Calculated elastic constant C13, Poisson's ratio and longitudinal speed of sound are given for 6 crystals of space group P3m1, using PET-OMat-S+D3(BJ) as implemented in UPET.

```
crystal   C13 (GPa)  Poisson's ratio  longitudinal speed of sound (km/s)
Hg3Te2Se      28.12             0.36                                2.71
HgCdTe2       26.54             0.36                                2.91
GaInP2        35.09             0.28                                5.18
Zn3Te2Se      30.14             0.31                                3.84
Cd3Te2Se      29.25             0.36                                3.22
HgCdSe2       34.97             0.38                                3.16
```

The highest elastic constant C13 in the table belongs to GaInP2 (35.09 GPa), the lowest to HgCdTe2 (26.54 GPa). The data show a tendency for longitudinal speed of sound to be higher where elastic constant C13 is higher. An exception is Hg3Te2Se, whose elastic constant C13 of 28.12 GPa exceeds that of HgCdTe2 (26.54 GPa), yet whose longitudinal speed of sound (2.71 km/s) is lower than that of HgCdTe2 (2.91 km/s). The series Zn3Te2Se 30.14 GPa, Cd3Te2Se 29.25 GPa, Hg3Te2Se 28.12 GPa shows elastic constant C13 dropping with every step down the group. Nearly the same elastic constant C13 (35.09 GPa, 34.97 GPa) does not imply similar longitudinal speed of sound, as GaInP2 (5.18 km/s) and HgCdSe2 (3.16 km/s) show.